Listed here are 7 crystals of space group I4_1md with their maximum zone-centre phonon frequency without LO shift, Debye temperature and longitudinal speed of sound, all calculated at the PET-OMAD-S level using UPET 0.3.1.

| crystal | max. phonon at Γ, no LO shift (cm⁻¹) | elastic Debye temperature (K) | longitudinal speed of sound (km/s) |
|---|---|---|---|
| NbN | 531 | 705.7 | 8.1 |
| MoP | 409 | 479.0 | 6.8 |
| NbP | 373 | 498.8 | 6.8 |
| NbAs | 271 | 391.9 | 5.6 |
| MoAs | 284 | 368.8 | 5.6 |
| TaP | 394 | 410.9 | 5.5 |
| LaAlGe | 344 | 310.9 | 4.7 |

Crystals with a higher longitudinal speed of sound tend to have a higher Debye temperature as well. The tendency does not hold for MoAs against TaP: the longitudinal speed of sound is higher for MoAs (5.6 km/s against 5.5 km/s), whereas its Debye temperature is lower (368.8 K against 410.9 K).